**A look at change in volume per atom, distance to the site's neighbours and maximum gap near the Fermi level across nitrogen-doped crystals**

So what's in the table: 9 nitrogen-doped crystals, with change in volume per atom, distance to the site's neighbours and maximum gap near the Fermi level for each, worked out using PBE in GPAW.

```
crystal,crystal structure,defect,change in volume (%),mean distance to neighbours (Å),max. gap near the Fermi level (eV)
SiO2,C2,"N-doped, cell of 24 atoms",1.75,1.6882,3.8
Si3SnC4,P3m1,"N-doped, cell of 32 atoms",-0.53,2.0465,0.8
Y2SiGeO7,Cm,"N-doped, cell of 33 atoms",0.81,1.7349,2.4
GeC,zinc blende,"N-doped, cell of 32 atoms",-0.25,2.0348,1.3
C,diamond,"N-doped, cell of 32 atoms",0.58,1.6028,3.5
SiC,wurtzite,"N-doped, +1.5% biaxial strain in the (0001) plane, cell of 36 atoms",-0.50,1.9395,2.5
ZrO2,Ccce,"N-doped, −3.6% biaxial strain in the (110) plane, cell of 24 atoms",0.56,2.4257,2.6
Si6GeC5,P31m,"N-doped, cell of 36 atoms",-0.37,1.9214,1.5
Si3C5,P-43m,"N-doped, cell of 32 atoms",-3.22,1.6399,1.4
```

There's a general trend here: the larger the change in volume per atom, the larger the maximum gap near the Fermi level, more or less. It doesn't hold for N-doped Y2SiGeO7 compared with N-doped ZrO2. Its change in volume per atom is larger (0.81 % against 0.56 %), yet its maximum gap near the Fermi level, at 2.4 eV, is smaller than that of N-doped ZrO2, at 2.6 eV.